**Surface energy and mean nearest-neighbour distance for a set of films that contain iron**

For 7 films that contain iron, the surface energy and mean nearest-neighbour distance were calculated with MACE-MPA-0 using MACE. The values are given below.

| crystal | crystal structure | film | surface energy (J/m²) | mean nearest-neighbour distance (Å) |
|---|---|---|---|---|
| MnGaFePt(110) | F-43m | 4.2 Å | 1.46 | 2.606 |
| ZnFeNi2(110) | Pmmm | 6.1 Å | 1.58 | 2.474 |
| FePd3(111) | Cu3Au type | 8.8 Å | 1.41 | 2.693 |
| FeTe2(010) | Pnnm | 9.4 Å | 0.54 | 2.489 |
| V2MnFe(110) | P4/mmm | 6.0 Å | 2.56 | 2.434 |
| Mn2Fe3(001) | Fmmm | 9.9 Å | 2.66 | 2.415 |
| BaFeCoAs2(100) | I-4m2 | 5.9 Å | 1.00 | 2.510 |

A larger mean nearest-neighbour distance mostly goes together with a lower surface energy in this table. A counterexample is given by MnGaFePt(110) and FeTe2(010). Although MnGaFePt(110) has the larger mean nearest-neighbour distance (2.606 Å against 2.489 Å), a higher surface energy is obtained for it (1.46 J/m² against 0.54 J/m²). The smallest mean nearest-neighbour distance is obtained for Mn2Fe3(001) (2.415 Å) and the largest mean nearest-neighbour distance for FePd3(111) (2.693 Å).